The values in this table are density of states near the Fermi level, maximum atomic spin moment, distance to the site's neighbours and substitution energy for 8 point defects in crystals that contain selenium, calculated in the unnamed plane-wave code at the PBEsol level.

```
crystal    crystal structure                             defect  DOS within 0.4 eV of the Fermi level (states/eV per atom)  max. spin moment of an atom (μB)  mean distance to neighbours (Å)  substitution energy (eV)
V3As2Se3               P-62m         Te-doped, cell of 24 atoms                                                       0.75                             1.132                           2.8335                     0.247
Nb3ReSe8                   –  Bi-doped, sheet, cell of 36 atoms                                                       0.37                             0.151                           2.8280                     3.369
VSe2                       –  Ti-doped, sheet, cell of 36 atoms                                                       0.57                             0.687                           2.5027                    −1.229
CoSe               NiAs type         Cu-doped, cell of 36 atoms                                                       0.88                             0.480                           2.5005                     0.113
Nb4VSe8             P6_3/mmc          S-doped, cell of 26 atoms                                                       0.41                             1.543                           2.4362                    −0.421
KNi2Se2               I4/mmm         Mn-doped, cell of 25 atoms                                                       1.01                             2.990                           2.3952                    −0.367
Fe2SeO                  Cmmm         Br-doped, cell of 32 atoms                                                       0.94                             2.774                           2.3567                     3.621
In2Ni3Se2               R-3m         Fe-doped, cell of 28 atoms                                                       0.53                             1.697                           2.2723                     0.553
```

- On the whole, the maximum atomic spin moment goes down as the distance to the site's neighbours goes up: where the distance to the site's neighbours is larger, the maximum atomic spin moment is usually smaller.
- Te-doped V3As2Se3 goes against this. Its distance to the site's neighbours is larger than that of Cu-doped CoSe (2.8335 Å against 2.5005 Å), yet its maximum atomic spin moment is larger (1.132 μB against 0.480 μB).
- A similar case is Mn-doped KNi2Se2 against Fe-doped In2Ni3Se2. The distance to the site's neighbours of Mn-doped KNi2Se2 is larger (2.3952 Å versus 2.2723 Å), but its maximum atomic spin moment of 2.990 μB is larger than the 1.697 μB of Fe-doped In2Ni3Se2.

All defects here are neutral. Their energies refer to atoms exchanged with the pure elements.